Calculations with rev-vdW-DF2 in VASP 6.6.1 give the bulk modulus and lattice parameter c of 6 crystals of the CdI2 type that contain selenium. The table collects the results.

\begin{tabular}{lrr}
\hline
crystal & bulk modulus (GPa) & c (Å) \\
\hline
WSe2 & 49 & 6.5646 \\
TaSe2 & 43 & 6.2779 \\
TiSe2 & 40 & 5.9840 \\
SiSe2 & 40 & 6.1105 \\
HfSe2 & 35 & 6.1663 \\
SnSe2 & 32 & 6.0880 \\
\hline
\end{tabular}

On the whole, the lattice parameter c is larger where the bulk modulus is higher. This is a tendency, not a law. Compare TiSe2 and HfSe2. The bulk modulus of TiSe2 is higher, at 40 GPa against 35 GPa. Yet its lattice parameter c is smaller: 5.9840 Å against 6.1663 Å.